This table presents the shear modulus, elastic constant C13, mean nearest-neighbour distance and Poisson's ratio of 12 crystals of two elements. The values were computed with PBEsol using GPAW 26.7.0.

```
crystal,shear modulus (GPa),C13 (GPa),mean nearest-neighbour distance (Å),Poisson's ratio
Na3Sb (P6_3/mmc),12.86,5,3.10,0.242
GeSn (wurtzite),32.19,24,2.64,0.251
MgSe (wurtzite),14.44,36,2.57,0.363
ZnSe (P6_3mc),28.76,39,2.44,0.310
AlSb (NiAs type),21.30,52,2.84,0.357
Si7Sn (P-4m2),52.74,57,2.39,0.241
CO2 (P4_12_12),139.72,64,1.37,0.115
Ti3Ga (P6_3/mmc),56.25,74,2.77,0.309
Hg2Pd (P4/mmm),27.51,80,2.78,0.359
TiS (I4_1md),113.18,90,2.45,0.214
WC (WC type),298.60,190,2.19,0.208
MoN2 (P6_3/mmc),219.31,205,1.61,0.242
```

A higher shear modulus is usually accompanied by a higher elastic constant C13 in this table. Not every crystal fits. GeSn has a higher shear modulus than AlSb (32.19 GPa against 21.30 GPa), but a lower elastic constant C13 (24 GPa against 52 GPa).